**Calculated change in volume per atom and distance to the site's neighbours for point defects in crystals that contain indium**

I ran PET-OMat-S+D3(BJ) calculations in UPET for 16 point defects in crystals that contain indium, and the table collects the resulting change in volume per atom and distance to the site's neighbours.

| crystal | crystal structure | defect | change in volume (%) | mean distance to neighbours (Å) |
|---|---|---|---|---|
| NbInO4 | P2/c | W-doped, cell of 24 atoms | 0.029 | 2.0134 |
| ScAl2InN4 | I-4 | Y-doped, cell of 32 atoms | 1.452 | 2.2137 |
| InN | zinc blende | Pb-doped, cell of 32 atoms | 1.101 | 2.2227 |
| GaInP2 | P3m1 | Ru-doped, cell of 36 atoms | -0.635 | 2.2972 |
| AlGaIn2P4 | P3m1 | Si-doped, cell of 32 atoms | -0.628 | 2.3246 |
| Zn2In2S5 | R3m | Ga-doped, cell of 36 atoms | 0.648 | 2.3580 |
| InAlN2 | P3m1 | 25% Si, +1.6% biaxial strain in the (0001) plane | 12.779 | 2.4722 |
| AlInP2 | R3m | Sn-doped, cell of 52 atoms | -0.166 | 2.5016 |
| GaInAs2 | P-4m2 | 12.5% Ge, +1.5% biaxial strain in the (001) plane | 0.260 | 2.5230 |
| Ga3In2P5 | R3m | 25% Hg | -0.517 | 2.5279 |
| GaInAsP | Pmm2 | Sn-doped, cell of 32 atoms | 0.360 | 2.5780 |
| GaInSb2 | R3m | 25% Zn, −1.5% biaxial strain in the (0001) plane | -1.514 | 2.6174 |
| InCuSe2 | I-42d | 10% As | -0.102 | 2.6177 |
| In4AsP3 | Amm2 | S-doped, cell of 32 atoms | -0.398 | 2.6364 |
| GaIn3Te2Se2 | P3m1 | I-doped, cell of 32 atoms | 0.726 | 2.8659 |
| InSb | zinc blende | Te-doped, cell of 32 atoms | 0.518 | 2.9514 |

Knowing the distance to the site's neighbours of a crystal in this table does not help much in guessing its change in volume per atom. Of all the crystals in the table, Te-doped InSb has the largest distance to the site's neighbours, 2.9514 Å. The smallest distance to the site's neighbours, 2.0134 Å, belongs to W-doped NbInO4.